**How films that contain phosphorus compare in minimum direct gap and electron affinity**

The minimum direct gap and electron affinity shown for these 6 films that contain phosphorus are calculated values, obtained with WC in Quantum ESPRESSO 7.5. All geometries had first been relaxed with r2SCAN, a different method from the one used here.

```
crystal         crystal structure    film  minimum direct gap (eV)  electron affinity (eV)
OsP2(010)                    Pnnm   5.9 Å                      0.4                     4.9
CdGeP2(110)                 I-42d   8.1 Å                      1.0                     4.4
CdSnP2(110)                 I-42d   8.3 Å                      1.1                     4.3
BiPO4(100)                   Cmcm  10.5 Å                      3.2                     4.1
AlInSbP(11-20)               P3m1   8.5 Å                      1.3                     3.9
Li4PH(001)                 I4_1/a  15.1 Å                      1.5                     2.1
```

Crystals with a larger electron affinity tend to have a smaller minimum direct gap. BiPO4(100) and AlInSbP(11-20) do not fit the pattern. The electron affinity of BiPO4(100), 4.1 eV, is larger than that of AlInSbP(11-20), 3.9 eV, but its minimum direct gap is larger: 3.2 eV versus 1.3 eV. No other crystal in the table reaches the minimum direct gap of BiPO4(100), 3.2 eV, and none falls below that of OsP2(010), 0.4 eV.